### Table of minimum direct gaps for crystals of space group Pm

The table listed the minimum direct gaps of 8 crystals of space group Pm, calculated with PBE in GPAW. The geometries used here came from an earlier relaxation with r2SCAN. The column of mean atomic masses was obtained from the formulas, not from the calculations.

| crystal | minimum direct gap (eV) | mean atomic mass (u) |
|---|---|---|
| MgHg3S4 | 0.368 | 94 |
| Bi5Sb3Te12 | 0.701 | 147 |
| Bi5Sb3Se12 | 0.915 | 118 |
| Mg3Zn5Te8 | 1.507 | 89 |
| TaNbSb2O10 | 2.218 | 48 |
| AlGa2BN4 | 2.610 | 29 |
| Zr2HfSiO8 | 2.816 | 43 |
| LaLuY2O6 | 4.033 | 59 |

The table showed a tendency for crystals of higher mean atomic mass to have a smaller minimum direct gap. An exception was LaLuY2O6: its mean atomic mass of 59 u was higher than the 29 u of AlGa2BN4, yet its minimum direct gap, 4.033 eV, was larger than that of AlGa2BN4, 2.610 eV. No crystal in the table exceeded LaLuY2O6 in minimum direct gap, which came to 4.033 eV, and none fell below MgHg3S4, at 0.368 eV. Taken separately, the 3 crystals that contain oxygen averaged 3.022 eV in minimum direct gap, while the others averaged 1.220 eV.

Calculations of this kind did not show whether all of these crystals can be made, and some of them exist only on paper.